## Volume per atom and formation energy of crystals that contain molybdenum from calculation

I ran PBE calculations in VASP 6.6.1 for 6 crystals that contain molybdenum, and the table gives the volume per atom and formation energy that came out of them. The column for mean atomic mass needs no calculation. It follows from the formula of each crystal.

| crystal | mean atomic mass (u) | volume per atom (Å³) | formation energy (eV/atom) |
|---|---|---|---|
| WMo (R-3m) | 139.90 | 16.43 | 0.3894 |
| AlMo3 (P4/mmm) | 78.71 | 15.57 | 0.0104 |
| Mo4SiGe7 (Pm) | 76.69 | 15.86 | −0.2004 |
| TiMoPb2O6 (Fm-3m) | 65.42 | 12.79 | −1.9263 |
| VCrMo4N6 (P3m1) | 47.56 | 9.55 | −0.5352 |
| CoNiMoSi6 (Imm2) | 42.45 | 14.01 | −0.2424 |

- On the whole, the volume per atom is larger where the formation energy is higher, though not in every case.
- The tendency does not hold for AlMo3 and Mo4SiGe7. The formation energy of AlMo3 is 0.0104 eV/atom and that of Mo4SiGe7 is −0.2004 eV/atom, but the volume per atom of AlMo3, 15.57 Å³, is smaller than the 15.86 Å³ of Mo4SiGe7.
- Of all the crystals here, WMo has the highest formation energy (0.3894 eV/atom), while TiMoPb2O6 has the lowest (−1.9263 eV/atom).